Computed values of volume per atom and elastic constant C12 across crystals of space group P-6m2

For 7 crystals of space group P-6m2, the volume per atom and elastic constant C12 were calculated with r2SCAN+rVV10 using the unnamed code. The results are collected in the following table.

| crystal | volume per atom (Å³) | C12 (GPa) |
|---|---|---|
| Ni2SeS | 14.05 | 139.6 |
| Cu2SeS | 15.58 | 108.4 |
| CrMoS4 | 17.17 | 58.8 |
| W3MoS8 | 18.11 | 59.8 |
| ZrMoS4 | 20.21 | 69.9 |
| WMoTe2S2 | 21.53 | 55.5 |
| RbPb2AsBr2 | 32.89 | 25.4 |

Crystals with a higher elastic constant C12 tend to have a smaller volume per atom, although the relation is not strict. The tendency does not hold for ZrMoS4 and CrMoS4: with 69.9 GPa the elastic constant C12 of ZrMoS4 is higher than the 58.8 GPa of CrMoS4, while the volume per atom of ZrMoS4, 20.21 Å³, is larger than that of CrMoS4, 17.17 Å³.